## Calculated maximum atomic spin moment, surface energy, mean nearest-neighbour distance and work function of films with (101) faces

For 8 films with (101) faces, the maximum atomic spin moment, surface energy, mean nearest-neighbour distance and work function given below were obtained from PBEsol calculations performed with GPAW 26.7.0.

```
crystal        crystal structure    film  max. spin moment of an atom (μB)  surface energy (J/m²)  mean nearest-neighbour distance (Å)  work function (eV)
Ce2BiO2(101)              I4/mmm   7.6 Å                               0.6                   0.98                               2.4255               2.088
KFe2As2(101)              I4/mmm   7.1 Å                               2.1                   1.04                               2.4983               3.991
BaMn2Sb2(101)             I4/mmm   4.2 Å                               3.3                   0.75                               2.7469               4.061
LaCo2P2(101)              I4/mmm   7.1 Å                               0.0                   1.49                               2.3126               4.256
MnSn2(101)                I4/mcm   8.2 Å                               2.7                   0.98                               2.6546               4.339
LaMn2Ge2(101)             I4/mmm   3.8 Å                               3.0                   1.69                               2.5300               4.587
CaCo2As2(101)             I4/mmm  11.0 Å                               0.2                   1.22                               2.3882               4.606
Co2B(101)                 I4/mcm   7.9 Å                               1.2                   3.14                               2.0544               4.829
```

Among the crystals considered, BaMn2Sb2(101) has the largest maximum atomic spin moment (3.3 μB) and LaCo2P2(101) the smallest (0.0 μB). The data suggest that the maximum atomic spin moment is generally larger in crystals whose mean nearest-neighbour distance is larger. An exception is CaCo2As2(101): its mean nearest-neighbour distance (2.3882 Å) is larger than that of Co2B(101) (2.0544 Å), yet its maximum atomic spin moment (0.2 μB) is smaller than that of Co2B(101) (1.2 μB). Averaged over the 3 crystals that contain manganese, the maximum atomic spin moment is 3.0 μB, and over the others 0.8 μB.